The volume per atom, maximum zone-centre phonon frequency without LO shift and density of 10 crystals of space group Fmm2 fill the table below. None of these numbers is measured. UPET computes them all with PET-OMat-S.

```
crystal      volume per atom (Å³)  max. phonon at Γ, no LO shift (cm⁻¹)  density (g/cm³)
FeCoPt2B2                   10.96                                   442            13.30
CoNiCu                      11.24                                   258             8.93
Fe3CoNi                     11.39                                   289             8.31
Co7Pt                       11.54                                   288            10.93
Nb3Co2Mo                    15.26                                   304             8.93
HfTa3Si2                    16.71                                   398            12.87
Na3VSb2Cl2                  27.06                                   321             3.33
Na3VAs2Cl2                  29.73                                   399             2.38
Zn2Pb2TeSe3                 32.64                                   178             5.78
Cs2Au2Br5Cl                 36.83                                   289             4.94
```

Between FeCoPt2B2, at 10.96 Å³, and Cs2Au2Br5Cl, at 36.83 Å³, lie the volumes per atom of all the other crystals. Sort the crystals by volume per atom, and their densities mostly run the other way.

With a volume per atom of 16.71 Å³, HfTa3Si2 outranks Fe3CoNi at 11.39 Å³. Its density, however, comes out higher: 12.87 g/cm³ for HfTa3Si2 against 8.31 g/cm³ for Fe3CoNi. Although its atoms take up more room, HfTa3Si2 is denser than Fe3CoNi. Density equals mean atomic mass over volume per atom, and the mean atomic mass of HfTa3Si2 is 130 u, compared with 57 u for Fe3CoNi. That heavier mass explains the difference. Split the table in two: 5 crystals contain cobalt and average a volume per atom of 12.08 Å³, and the remaining ones average 28.59 Å³.